# Computed mean nearest-neighbour distance, lattice parameter c, band gap and effective hole mass across crystals of space group C2 that contain germanium

The following values of mean nearest-neighbour distance, lattice parameter c, band gap and effective hole mass were calculated for 6 crystals of space group C2 that contain germanium with LDA, using CP2K.

```
crystal        mean nearest-neighbour distance (Å)  c (Å)  band gap (eV)  hole mass (mₑ)
Al2Ga2GeSb2Te                                 2.51   5.99           0.65           0.198
Si5Ge7                                        2.39   6.79           0.75           0.314
Mg2Ge2As3P                                    2.41   5.83           1.03           0.176
Mg2Ge2AsP3                                    2.37   5.79           1.41           0.236
ScInGe2O7                                     1.79   4.85           3.01           1.488
Ge2CO6                                        1.53   5.20           4.10           3.901
```

In most cases, a larger band gap goes with a smaller lattice parameter c. The tendency does not hold for Si5Ge7 and Al2Ga2GeSb2Te. Although Si5Ge7 has the larger band gap, 0.75 eV compared with 0.65 eV, its lattice parameter c of 6.79 Å is larger than the 5.99 Å of Al2Ga2GeSb2Te. The largest lattice parameter c in the table belongs to Si5Ge7, at 6.79 Å. The smallest lattice parameter c belongs to ScInGe2O7, at 4.85 Å.